Calculated mean nearest-neighbour distance and maximum atomic spin moment of sheets that contain nickel

Table contents: mean nearest-neighbour distance and maximum atomic spin moment of 10 sheets that contain nickel, from PBE+D3(BJ) calculations performed with VASP 6.6.1.

\begin{tabular}{lrrr}
\hline
crystal & form & mean nearest-neighbour distance (Å) & max. spin moment of an atom (μB) \\
\hline
Ni2PBr2Cl & 2 layers & 2.3428 & 0.78 \\
NiPSeS2 & 2 layers & 2.1553 & 1.14 \\
Ni3CuI8 & single layer & 2.6992 & 1.18 \\
NiPS3 & single layer & 2.1235 & 1.21 \\
NiI2 & 3 layers & 2.7125 & 1.23 \\
NiICl & turned 180°, Cl over Ni & 2.5307 & 1.31 \\
NiBr2 & 3 layers & 2.5298 & 1.37 \\
NiBrCl & single layer & 2.4456 & 1.41 \\
TiNiCl6 & 2 layers & 2.3544 & 1.42 \\
CrNiO4 & single layer & 1.8993 & 1.87 \\
\hline
\end{tabular}

No correlation between mean nearest-neighbour distance and maximum atomic spin moment can be identified from these values. Despite similar mean nearest-neighbour distance (2.3428 Å for Ni2PBr2Cl, 2.3544 Å for TiNiCl6), the maximum atomic spin moment differs markedly: 0.78 μB against 1.42 μB.